Below are 7 crystals that contain lanthanum. Their formation energy and minimum optical phonon frequency come from PBE+D3(BJ) calculations carried out in CP2K 2026.2.

```
crystal,structure,formation energy (eV/atom),min. optical phonon at Γ (cm⁻¹)
LaAlSe3,I-4m2,-1.251,12
LaAlS3,I-4m2,-1.587,16
LaInTe3,P3m1,-0.848,19
LaBi2,Cmmm,-0.762,30
LaAlTe3,P3m1,-0.852,30
LaZnCu,Imm2,-0.244,64
LaLuO3,P3m1,-3.448,101
```

The formation energy does not follow the minimum optical phonon frequency in any clear way here. The formation energy ranges from -3.448 eV/atom for LaLuO3 to -0.244 eV/atom for LaZnCu.